**Work function, surface energy and density of states near the Fermi level of films with (11-20) faces that contain platinum**

This table holds calculated work function, surface energy and density of states near the Fermi level for 11 films with (11-20) faces that contain platinum. The method was PBE, and the program was Quantum ESPRESSO 7.5.

| crystal | crystal structure | film | work function (eV) | surface energy (J/m²) | DOS within 0.2 eV of the Fermi level (states/eV per atom) |
|---|---|---|---|---|---|
| PtRh(11-20) | R-3m | 9.7 Å | 4.97 | 2.10 | 1.91 |
| FeNiPt(11-20) | P3m1 | 5.3 Å | 4.68 | 1.97 | 1.13 |
| CuPt(11-20) | R-3m | 4.1 Å | 4.93 | 1.93 | 1.30 |
| Pt(11-20) | hcp | 5.5 Å | 5.60 | 1.81 | 1.81 |
| CoPtO2(11-20) | R-3m | 5.7 Å | 4.91 | 1.57 | 0.61 |
| Al3NiPt(11-20) | P3m1 | 4.2 Å | 4.64 | 1.51 | 0.66 |
| Ni2PtSi6(11-20) | P-3m1 | 3.9 Å | 4.57 | 1.13 | 0.39 |
| PtTeSe(11-20) | P3m1 | 9.8 Å | 4.96 | 0.75 | 0.38 |
| BaPtSb(11-20) | P-6m2 | 6.9 Å | 3.38 | 0.72 | 1.02 |
| PdPtTe2(11-20) | R3m | 8.0 Å | 4.79 | 0.59 | 0.62 |
| PdPtSbI(11-20) | P3m1 | 8.5 Å | 4.60 | 0.34 | 0.44 |

Density of states near the Fermi level and surface energy tend to rise together in this table. An exception is BaPtSb(11-20). Its density of states near the Fermi level, 1.02 states/eV per atom, is higher than that of CoPtO2(11-20), 0.61 states/eV per atom, but its surface energy, 0.72 J/m², is lower than the 1.57 J/m² of CoPtO2(11-20).